For 15 films with (11-20) faces that contain phosphorus, the electron affinity and band gap given below were calculated with PBE using GPAW 26.7.0. The geometries come from an earlier relaxation with PBEsol.

```
crystal,crystal structure,film,electron affinity (eV),band gap (eV)
Al2InP3(11-20),P3m1,4.0 Å,3.560,2.156
ScInPN(11-20),R3m,7.5 Å,3.624,1.315
GaP(11-20),wurtzite,7.7 Å,3.693,1.803
Ga2In2SbAsP2(11-20),–,"8 Å, Sb at the surface",3.700,1.311
Al2GaP3(11-20),P3m1,3.9 Å,3.779,2.114
Cd2PI(11-20),P3m1,8.7 Å,3.849,1.370
AlGa2SbP2(11-20),P3m1,8.0 Å,4.119,0.905
AlGaSbP(11-20),R3m,8.2 Å,4.127,0.888
Ga2PN(11-20),P3m1,7.0 Å,4.163,1.159
InBP2(11-20),P3m1,7.2 Å,4.241,0.577
Al2AsP(11-20),R3m,7.9 Å,4.332,1.220
Cd2Si2SbP3(11-20),–,"8 Å, Sb at the surface",4.360,0.420
Al2GaInP4(11-20),P3m1,5.9 Å,4.381,1.184
CdSnAsP(11-20),R3m,8.5 Å,4.477,0.414
Ga3AsP2(11-20),P3m1,5.8 Å,4.928,0.329
```

Of all entries, Al2InP3(11-20) has the largest band gap (2.156 eV) and Ga3AsP2(11-20) has the smallest (0.329 eV). The electron affinity and the band gap tend to move in opposite directions: a larger electron affinity usually means a smaller band gap. The tendency does not hold for Al2GaP3(11-20) and ScInPN(11-20). Although Al2GaP3(11-20) has the larger electron affinity, 3.779 eV compared with 3.624 eV, its band gap of 2.114 eV is larger than the 1.315 eV of ScInPN(11-20). Al2AsP(11-20) and Cd2Si2SbP3(11-20) have nearly the same electron affinity, 4.332 eV and 4.360 eV, but clearly different band gaps, 1.220 eV and 0.420 eV.